### Crystals that contain magnesium: computed elastic constant C11, volume per atom and elastic constant C44

The table summarizes the elastic constant C11, volume per atom and elastic constant C44 computed for 6 crystals that contain magnesium, using the PBE method as implemented in CP2K 2026.2.

| crystal | structure | C11 (GPa) | volume per atom (Å³) | C44 (GPa) |
|---|---|---|---|---|
| MgZr3 | Cu3Au type | 119 | 22.786 | 50 |
| LiMg | CsCl type | 37 | 20.532 | 29 |
| Mg2HfGeO6 | R3 | 296 | 11.030 | 69 |
| MgAg | CsCl type | 78 | 18.840 | 51 |
| Mg2ZrGeO6 | R3 | 283 | 11.134 | 65 |
| MgScS2I | I-4m2 | 54 | 27.637 | 15 |

The largest volume per atom is found for MgScS2I (27.637 Å³), the smallest for Mg2HfGeO6 (11.030 Å³). In most cases, the volume per atom is smaller where the elastic constant C44 is higher. An exception is provided by MgZr3 and LiMg: MgZr3 has the higher elastic constant C44 (50 GPa against 29 GPa), yet its volume per atom is larger (22.786 Å³ against 20.532 Å³).

The volumes calculated with PBE are expected to be somewhat larger than in experiment, which makes the densities slightly too low.